# Computed elastic constant C11, volume per atom, density and elastic constant C12 for crystals that contain arsenic

Here are 12 crystals that contain arsenic, each with its elastic constant C11, volume per atom, density and elastic constant C12 as calculated with PET-MAD-S 1.6 in UPET.

```
crystal,structure,C11 (GPa),volume per atom (Å³),density (g/cm³),C12 (GPa)
Al3In3Sb5As,P3m1,83.13,31.000,5.0,32
GaInBiAs,R3m,86.81,30.163,6.4,31
HgPtAs2,R3m,88.62,24.453,9.3,96
AlIn3SbAs3,P3m1,88.87,28.503,5.2,40
Na2MgZnAs2,P-4m2,91.33,21.194,3.7,11
Al8Bi4As3P,R3m,93.82,27.039,5.0,33
Sr2Ag2BiAs,P-6m2,104.41,27.547,6.8,43
LuCuHgAs2,P3m1,114.78,21.856,8.9,42
MgGa2As2,R-3m,117.69,21.191,4.9,38
AlGa5As2P4,P3m1,138.26,21.294,4.2,47
Ga7AsP6,R3m,148.81,20.566,4.3,44
Ga3AsPN,P3m1,154.68,17.953,5.1,63
```

On the whole, the elastic constant C11 drops as the volume per atom rises, though not in every case. Compare Sr2Ag2BiAs and HgPtAs2. The volume per atom is 27.547 Å³ for Sr2Ag2BiAs and 24.453 Å³ for HgPtAs2, so Sr2Ag2BiAs has the larger volume per atom. Still, its elastic constant C11 of 104.41 GPa is higher than the 88.62 GPa of HgPtAs2. Compare Na2MgZnAs2 and AlGa5As2P4. Their volume per atom is nearly equal, 21.194 Å³ and 21.294 Å³, while their elastic constant C11 clearly differs, 91.33 GPa and 138.26 GPa. Ga3AsPN has the highest elastic constant C11 in the table, at 154.68 GPa. Al3In3Sb5As has the lowest elastic constant C11, at 83.13 GPa.